# Calculated formation energy, elastic constant C12, maximum zone-centre phonon frequency without LO shift and elastic constant C33 of crystals that contain strontium

The following table gives the formation energy, elastic constant C12, maximum zone-centre phonon frequency without LO shift and elastic constant C33 of 11 crystals that contain strontium. Every value in it was calculated with PET-MAD-S 1.6 in UPET.

| crystal | formation energy (eV/atom) | C12 (GPa) | max. phonon at Γ, no LO shift (cm⁻¹) | C33 (GPa) |
|---|---|---|---|---|
| SrPd2GeAs (I4mm) | -0.81 | 34 | 194 | 121 |
| SrPbF4 (R-3m) | -3.44 | 54 | 302 | 111 |
| SrLi4TeC (R3m) | -0.30 | 29 | 513 | 77 |
| SrCuAgSi (R3m) | -0.23 | 45 | 267 | 75 |
| BaSrCl4 (P4/mmm) | -2.92 | 31 | 206 | 65 |
| SrCdSbF (P4/nmm) | -1.98 | 23 | 243 | 57 |
| Na2SrSnS4 (I-42m) | -1.37 | 11 | 339 | 54 |
| Sr2InCdHg4 (R-3m) | -0.44 | 34 | 125 | 52 |
| SrMgSi (P-6m2) | -0.34 | 31 | 335 | 48 |
| SrAgSeBr (P4/nmm) | -1.47 | 28 | 176 | 43 |
| SrLi4Se2Br2 (P4/mmm) | -1.70 | 17 | 444 | 39 |

I find the highest formation energy for SrCuAgSi, at -0.23 eV/atom, and the lowest for SrPbF4, at -3.44 eV/atom. I can make out no clear relation between elastic constant C12 and formation energy in this table.